A survey of ionisation energy, electron affinity and minimum direct gap in films that contain hafnium

This table gathers the ionisation energy, electron affinity and minimum direct gap of 7 films that contain hafnium, all computed at the HSE06@PBE level with GPAW. The crystal structures used here had previously been relaxed with r2SCAN.

```
crystal         crystal structure    film  ionisation energy (eV)  electron affinity (eV)  minimum direct gap (eV)
HfSiO4(010)                  Cmmm  16.4 Å                   8.312                     4.9                     3.41
HfO2(100)                I4_1/amd   4.0 Å                   8.308                     2.4                     6.18
ZrHfO4(001)               P-42_1m  12.9 Å                   6.928                     1.4                     5.54
MgHf2O5(001)                 Cmcm   5.2 Å                   6.693                     1.9                     5.23
Sr2HfSiO6(110)              Fm-3m   8.2 Å                   6.350                     3.6                     2.77
Hf2N2O(101)                I4/mmm   7.4 Å                   5.793                     1.9                     4.24
HfSe2(001)                 P2_1/c  13.2 Å                   5.792                     4.0                     1.91
```

The largest minimum direct gap in the table belongs to HfO2(100) (6.18 eV), the smallest to HfSe2(001) (1.91 eV). Where the electron affinity is larger, the minimum direct gap is generally smaller. The tendency does not hold everywhere. For HfO2(100), the electron affinity is 2.4 eV, above the 1.9 eV of MgHf2O5(001), but the minimum direct gap of HfO2(100), 6.18 eV, is larger than that of MgHf2O5(001), 5.23 eV.